For 12 crystals of three elements, the table gives the formation energy, maximum atomic spin moment and mean nearest-neighbour distance as we calculate them with PBEsol, using VASP.

```
crystal          structure  formation energy (eV/atom)  max. spin moment of an atom (μB)  mean nearest-neighbour distance (Å)
Mg3VO4               Pm-3m                      -2.518                               2.4                               2.1101
BaMnO3              P6_3cm                      -2.350                               2.7                               2.0724
LiMnF3    cubic perovskite                      -2.276                               4.4                               2.2160
CdCo3O4                 Cm                      -0.699                               2.5                               1.9466
Mn3FeSi4                R3                      -0.585                               0.8                               2.2574
TlCo2S2             I4/mmm                      -0.420                               0.7                               2.3951
Fe7CoB4               Cmm2                      -0.370                               1.8                               2.1111
Li6CoAs2             P-62m                      -0.217                               1.2                               2.6335
Al2CoCu2               R3m                      -0.049                               0.9                               2.5035
Mn3ZnGe2            P6/mmm                       0.027                               1.7                               2.4613
Ni2AgAu               Pmm2                       0.233                               0.4                               2.6611
NbFe6Pb6            P6/mmm                       0.401                               2.4                               2.7489
```

The formation energy ranges from -2.518 eV/atom for Mg3VO4 to 0.401 eV/atom for NbFe6Pb6. The formation energy tends to rise with the mean nearest-neighbour distance: where the mean nearest-neighbour distance is larger, the formation energy is mostly higher too. The tendency does not hold for Mg3VO4 and CdCo3O4. Although Mg3VO4 has the larger mean nearest-neighbour distance of the two, 2.1101 Å against 1.9466 Å, its formation energy of -2.518 eV/atom is lower than the -0.699 eV/atom of CdCo3O4. With almost equal mean nearest-neighbour distance, 2.1101 Å for Mg3VO4 and 2.1111 Å for Fe7CoB4, the two crystals still differ clearly in formation energy (-2.518 eV/atom and -0.370 eV/atom). The mean formation energy comes to -1.856 eV/atom for the 3 crystals that contain oxygen and to -0.362 eV/atom for the others.